# Calculated effective hole mass and mean nearest-neighbour distance of crystals that contain gallium

In this example we computed the effective hole mass and mean nearest-neighbour distance of 15 crystals that contain gallium. Every calculation used PBE and was run in VASP 6.6.1.

| crystal | hole mass (mₑ) | mean nearest-neighbour distance (Å) |
|---|---|---|
| ScGa2In3N6 (P3m1) | 0.3 | 2.061 |
| AlGa2BP4 (Pm) | 0.3 | 2.187 |
| Al2Ga2As3N (C2) | 0.1 | 2.170 |
| GaAlN2 (Pmm2) | 0.8 | 1.922 |
| Al2GaInO6 (P-3m1) | 1.5 | 1.933 |
| ScAl3Ga2N6 (Cm) | 1.1 | 1.932 |
| Al4Ga2Sb3As2P (Pm) | 0.3 | 2.511 |
| Al3Ga5N8 (Cm) | 0.5 | 1.921 |
| AlGaIn4P6 (Pm) | 0.2 | 2.467 |
| AlGaIn2P4 (R3m) | 0.2 | 2.430 |
| AlGa3In4O12 (R3) | 3.0 | 2.024 |
| AlGaIn2O6 (P-6m2) | 1.9 | 1.985 |
| Al2Ga3As3P2 (R3m) | 0.2 | 2.430 |
| AlGaO3 (R-3) | 1.6 | 1.899 |
| Ga4AsP3 (P-43m) | 0.2 | 2.402 |

The mean nearest-neighbour distance and the effective hole mass tended to move in opposite directions. Crystals whose mean nearest-neighbour distance was larger mostly had an effective hole mass that was smaller. The trend did not hold for every pair. Al4Ga2Sb3As2P had the larger mean nearest-neighbour distance (2.511 Å against 2.170 Å), yet its effective hole mass (0.3 mₑ) was larger than that of Al2Ga2As3N (0.1 mₑ). Likewise, AlGa3In4O12 had a larger mean nearest-neighbour distance than Al3Ga5N8 (2.024 Å versus 1.921 Å). Its effective hole mass, however, was larger: we obtained 3.0 mₑ for AlGa3In4O12 and 0.5 mₑ for Al3Ga5N8. Looking down the mean nearest-neighbour distance column, we found the largest value for Al4Ga2Sb3As2P (2.511 Å) and the smallest for AlGaO3 (1.899 Å).